### Crystals that contain oxygen: band gaps

This table brings together 10 crystals that contain oxygen and reports their band gaps, which we compute with WC in GPAW. Before these calculations, the crystal structures had been relaxed with LDA. We derive the mean atomic mass from the formula rather than from the calculations.

| crystal | mean atomic mass (u) | band gap (eV) |
|---|---|---|
| Mg2ZnO3 (P-3m1) | 27.0 | 3.330 |
| LaYTa2O8 (P2) | 59.8 | 3.939 |
| Ta3VO10 (Pm) | 53.8 | 1.108 |
| Sr3ZrHf2O9 (P4/mmm) | 57.0 | 3.521 |
| KLaTi2O6 (P4/mmm) | 37.0 | 1.907 |
| YTaO4 (P2/c) | 55.6 | 4.007 |
| HfGe3O8 (C2/m) | 43.7 | 2.013 |
| Sr2ZrTiO6 (Fm-3m) | 41.0 | 2.505 |
| ZrTiSn2O6 (P4mm) | 47.3 | 0.893 |
| Si2CO6 (C2) | 18.2 | 6.442 |

ZrTiSn2O6 has the smallest band gap of the set and Si2CO6 the largest, with 0.893 eV and 6.442 eV. Knowing the band gap of a crystal here tells little about its mean atomic mass. Averaged over the 3 crystals that contain titanium, the band gap comes to 1.768 eV, compared with 3.480 eV for the rest.